For 10 crystals that contain lithium, birefringence, electronic permittivity and density were computed. The method was PBEsol, and the program was the unnamed code. The table shows the results. The column for mean atomic mass is not a result of the calculations. It is taken from the formula.

```
crystal             birefringence, extraordinary less ordinary index  electronic relative permittivity  mean atomic mass (u)  density (g/cm³)
Na3LiI4 (Pm-3m)                                                0.000                             3.636                 72.94            3.879
NaLi3I4 (Pm-3m)                                                0.000                             4.051                 68.93            4.130
LiTa2AgO6 (R3)                                                -0.013                             5.875                 57.27            8.333
Li2BrCl (P4/mmm)                                              -0.008                             3.306                 32.31            2.964
LiAgB2O4 (I-4)                                                 0.002                             3.749                 25.05            4.923
Li3AlGa2O6 (P-31m)                                            -0.127                             3.528                 23.60            4.458
Li4Cl3F (Pm-3m)                                                0.000                             2.838                 19.14            2.179
Na3LiF4 (Pm-3m)                                                0.000                             1.931                 18.99            2.737
LiCSN (R3m)                                                    0.342                             2.583                 16.25            1.325
LiF (rock salt)                                                0.000                             2.088                 12.97            2.676
```

The density is highest for LiTa2AgO6 (8.333 g/cm³) and lowest for LiCSN (1.325 g/cm³). A higher electronic permittivity mostly goes with a higher density. Li4Cl3F does not follow this. Its electronic permittivity is higher than that of Na3LiF4, 2.838 against 1.931. Yet its density is lower: 2.179 g/cm³ against 2.737 g/cm³. The mean density is 5.905 g/cm³ for the 3 crystals that contain oxygen. It is 2.841 g/cm³ for the rest. These calculations do not show whether all of these crystals can be made. Some exist only on paper.